# Surface energy, minimum direct gap and electron affinity of films that contain aluminium

The table gives calculated values of the surface energy, minimum direct gap and electron affinity for 10 films that contain aluminium. The calculations were done in VASP 6.6.1 with r2SCAN.

```json
[
  {"crystal": "AlInBiAs(11-20)", "crystal structure": "R3m", "film": "20.1 Å", "surface energy (J/m²)": 0.50, "minimum direct gap (eV)": 0.41, "electron affinity (eV)": 4.279},
  {"crystal": "Al2AsP(100)", "crystal structure": "Pmn2_1", "film": "7.9 Å", "surface energy (J/m²)": 0.84, "minimum direct gap (eV)": 2.18, "electron affinity (eV)": 3.757},
  {"crystal": "AlInP2(100)", "crystal structure": "P-4m2", "film": "18.0 Å", "surface energy (J/m²)": 0.85, "minimum direct gap (eV)": 1.85, "electron affinity (eV)": 4.160},
  {"crystal": "AlAs(110)", "crystal structure": "zinc blende", "film": "12.1 Å", "surface energy (J/m²)": 0.86, "minimum direct gap (eV)": 1.95, "electron affinity (eV)": 4.244},
  {"crystal": "Al2InP3(100)", "crystal structure": "Imm2", "film": "7.9 Å", "surface energy (J/m²)": 0.91, "minimum direct gap (eV)": 2.05, "electron affinity (eV)": 4.060},
  {"crystal": "Al4GaP5(100)", "crystal structure": "Imm2", "film": "5.8 Å", "surface energy (J/m²)": 1.09, "minimum direct gap (eV)": 0.87, "electron affinity (eV)": 5.043},
  {"crystal": "Al2InPN2(11-20)", "crystal structure": "P3m1", "film": "5.2 Å", "surface energy (J/m²)": 1.11, "minimum direct gap (eV)": 1.05, "electron affinity (eV)": 4.427},
  {"crystal": "AlInO3(11-20)", "crystal structure": "R3m", "film": "9.7 Å", "surface energy (J/m²)": 1.47, "minimum direct gap (eV)": 1.92, "electron affinity (eV)": 4.001},
  {"crystal": "LaAlO3(11-20)", "crystal structure": "R-3c", "film": "10.7 Å", "surface energy (J/m²)": 1.51, "minimum direct gap (eV)": 4.27, "electron affinity (eV)": 2.191},
  {"crystal": "InAlN2(11-20)", "crystal structure": "R3m", "film": "8.3 Å", "surface energy (J/m²)": 1.60, "minimum direct gap (eV)": 1.17, "electron affinity (eV)": 4.109}
]
```

The minimum direct gap and the electron affinity tend to move in opposite directions, so a larger minimum direct gap usually comes with a smaller electron affinity. AlAs(110) and InAlN2(11-20) go against this tendency. AlAs(110) has the larger minimum direct gap of the two (1.95 eV against 1.17 eV), but its electron affinity (4.244 eV) is larger than that of InAlN2(11-20) (4.109 eV). Al4GaP5(100) has the largest electron affinity in the table (5.043 eV), while the smallest electron affinity belongs to LaAlO3(11-20) (2.191 eV).